**Calculated change in volume per atom and gap between filled and empty levels for manganese-doped crystals**

This table covers 11 manganese-doped crystals. It shows change in volume per atom and gap between filled and empty levels. These were computed with rVV10, using the unnamed code.

```
crystal,crystal structure,defect,change in volume (%),gap between filled and empty levels (eV)
Bi2Te3,R-3m,"Mn-doped, cell of 35 atoms",-2.13,0.000
HfS2,CdI2 type,"Mn-doped, cell of 27 atoms",-1.82,0.641
HgSe,P3_221,"Mn-doped, cell of 24 atoms",-1.80,0.198
Sb2Te2Se,R-3m,"Mn-doped, cell of 35 atoms",-1.55,0.000
HfSe2,CdI2 type,"Mn-doped, cell of 27 atoms",-1.49,0.211
ScInTe3,Cmc2_1,"Mn-doped, cell of 30 atoms",-1.40,0.000
SnS2,P6_3mc,"Mn-doped, cell of 54 atoms",-1.13,0.502
GeSe,Pnma,"Mn-doped, cell of 32 atoms",-0.81,0.702
WS2,P6_3/mmc,"Mn-doped, cell of 24 atoms",-0.77,0.000
CrCl3,R-3,"Mn-doped, cell of 32 atoms",-0.51,0.000
MoTe2,P6_3/mmc,"Mn-doped, cell of 24 atoms",-0.09,0.000
```

In this table, change in volume per atom and gap between filled and empty levels show no clear relation. The change in volume per atom of Mn-doped HfS2 is −1.82 %. For Mn-doped HgSe, it is −1.80 %, nearly the same. But the gap between filled and empty levels values are 0.641 eV and 0.198 eV. The change in volume per atom ranges from −2.13 % for Mn-doped Bi2Te3 to −0.09 % for Mn-doped MoTe2.